# Formation energy and minimum direct gap in crystals of space group C2

Here we look at 6 crystals of space group C2. The table shows their formation energy and minimum direct gap. We calculated these values with PBE+D3(BJ), using Quantum ESPRESSO. The mean atomic mass is not a calculated result. It follows directly from the chemical formula.

```
crystal,formation energy (eV/atom),minimum direct gap (eV),mean atomic mass (u)
CuAuO4F2,-0.44,0.86,45.31
ZnHg2Te3,-0.13,0.76,141.56
ZnHg2Se3,-0.29,0.86,117.25
SiPbCl6,-1.18,3.58,56.00
ZnHg2S3,-0.39,1.40,93.79
Bi4S3O3,-0.75,1.18,98.01
```

Let us start with the minimum direct gap. SiPbCl6 has the largest minimum direct gap in the table, at 3.58 eV. ZnHg2Te3 has the smallest, at 0.76 eV. A pattern appears when we sort by minimum direct gap. As the minimum direct gap becomes larger, the formation energy mostly becomes lower. Some crystals may break the pattern. Here is one exception. The minimum direct gap of ZnHg2S3 is 1.40 eV, and that of CuAuO4F2 is 0.86 eV. So ZnHg2S3 has the larger minimum direct gap. But the formation energy of ZnHg2S3 is higher: -0.39 eV/atom, compared with -0.44 eV/atom for CuAuO4F2. Follow the minimum direct gap along ZnHg2S3 1.40 eV, ZnHg2Se3 0.86 eV, ZnHg2Te3 0.76 eV. It decreases each time the changing element moves one row down its group.